The table lists 18 crystals of four elements with their formation energy and minimum direct gap, all calculated with PBE+D4 in CP2K.

| crystal | formation energy (eV/atom) | minimum direct gap (eV) |
|---|---|---|
| KLaAl2As2 (Pm) | -0.40 | 0.216 |
| Al2GaInSb4 (Pm) | -0.07 | 0.226 |
| AlBBiAs (P3m1) | 0.23 | 0.278 |
| Al2InSb2As (P3m1) | -0.15 | 0.321 |
| AlGaSbAs (R3m) | -0.18 | 0.404 |
| Ga4As2PN (I-4) | -0.32 | 0.416 |
| Al3GaSb2As2 (Amm2) | -0.22 | 0.541 |
| AlGa2Sb2P (I-4m2) | -0.14 | 0.554 |
| NaCaIn3P4 (P-43m) | -0.32 | 0.591 |
| MgZn3CdTe5 (R3m) | -0.46 | 0.924 |
| Al4As2PN (I-4) | -0.64 | 1.014 |
| Zn2CdSe2S (I-4m2) | -0.71 | 1.049 |
| AlGa3As2P2 (Cm) | -0.41 | 1.190 |
| Na4SrSe2F2 (P4/mmm) | -1.72 | 1.368 |
| MgZn3CdS5 (R3m) | -0.97 | 1.645 |
| RbKBi2O4 (C2) | -1.34 | 1.749 |
| MgZnH4O4 (P2/m) | -1.46 | 3.023 |
| Rb2NaBiF6 (P4/mmm) | -2.59 | 3.270 |

In most cases a crystal whose formation energy is higher than another's has a minimum direct gap that is smaller. This does not hold for AlGa2Sb2P against KLaAl2As2. With -0.14 eV/atom its formation energy is higher than the -0.40 eV/atom of KLaAl2As2, but its minimum direct gap is larger: 0.554 eV compared with 0.216 eV.